# Films with (10-11) faces: mean nearest-neighbour distance and ionisation energy

For 10 films with (10-11) faces, mean nearest-neighbour distance and ionisation energy were calculated with PBEsol, using the unnamed code. The results are collected below.

```
crystal,crystal structure,film,mean nearest-neighbour distance (Å),ionisation energy (eV)
TiO2(10-11),P6_222,3.9 Å,1.86,7.462
ZnGeO3(10-11),R-3,8.2 Å,1.82,7.193
TiZnO3(10-11),R-3,4.2 Å,1.88,6.332
CdTiO3(10-11),R-3,8.7 Å,1.90,6.219
Hf2CN4(10-11),P-3m1,11.3 Å,1.71,5.601
Zr4HfSe10(10-11),R-3m,8.5 Å,2.58,5.530
KSbO3(10-11),R-3,13.6 Å,2.10,4.851
BaCd2As2(10-11),P-3m1,10.4 Å,2.77,4.388
MgZn2N2(10-11),P-3m1,12.8 Å,2.06,4.014
Ca2SF2(10-11),P-3m1,9.0 Å,2.29,2.312
```

Crystals with higher ionisation energies mostly have smaller mean nearest-neighbour distances. The trend does not always hold. Zr4HfSe10(10-11) has a higher ionisation energy than MgZn2N2(10-11) (5.530 eV against 4.014 eV), yet its mean nearest-neighbour distance is larger: 2.58 Å compared with 2.06 Å.